### Calculated longitudinal speed of sound, volume per atom and elastic constant C44 of crystals that contain nickel

The table below lists the longitudinal speed of sound, volume per atom and elastic constant C44 of 15 crystals that contain nickel, all calculated with EAM in LAMMPS.

| crystal | longitudinal speed of sound (km/s) | volume per atom (Å³) | C44 (GPa) |
|---|---|---|---|
| Ni3Ag2 (R-3m) | 4.22 | 13.8 | 35 |
| FeNi2Pt (R-3m) | 4.25 | 11.9 | 50 |
| Fe9Ni (P-6m2) | 4.33 | 11.8 | 30 |
| Fe8Ni3Pt (P-3m1) | 4.46 | 11.7 | 38 |
| NiPd (P-3m1) | 4.53 | 13.2 | 38 |
| Ni2Pd (P-6m2) | 4.54 | 12.5 | 38 |
| FeNi5Pt2 (P4/mmm) | 4.64 | 11.5 | 101 |
| NiPd (P4/nmm) | 4.65 | 13.0 | 80 |
| Fe8CoNi3 (P-3m1) | 4.77 | 11.4 | 37 |
| CoNiCu2 (P4mm) | 5.01 | 11.4 | 93 |
| Co2Ni3Cu3 (P4mm) | 5.16 | 11.3 | 95 |
| FeNi6Pd (P4/mmm) | 5.17 | 11.5 | 103 |
| FeCo2Ni (P4mm) | 5.26 | 11.2 | 106 |
| Co2Ni9Pt (P4/mmm) | 5.27 | 11.1 | 114 |
| CoNi8 (I4/mmm) | 5.71 | 10.9 | 122 |

Of all the crystals in the table, CoNi8 shows the highest elastic constant C44 (122 GPa) and Fe9Ni the lowest (30 GPa). The longitudinal speed of sound and the elastic constant C44 tend to rise together: where the longitudinal speed of sound is higher, the elastic constant C44 is mostly higher too.

The tendency does not hold for every pair. Fe8CoNi3 has the higher longitudinal speed of sound (4.77 km/s against 4.25 km/s for FeNi2Pt), yet its elastic constant C44 of 37 GPa is lower than that of FeNi2Pt, at 50 GPa. CoNiCu2 and FeNi5Pt2 likewise depart from the tendency, since CoNiCu2 has the higher longitudinal speed of sound (5.01 km/s versus 4.64 km/s) while its elastic constant C44 of 93 GPa is lower than the 101 GPa found for FeNi5Pt2. A mean elastic constant C44 of 94 GPa is found for the 6 crystals that contain cobalt, against 57 GPa for all other entries.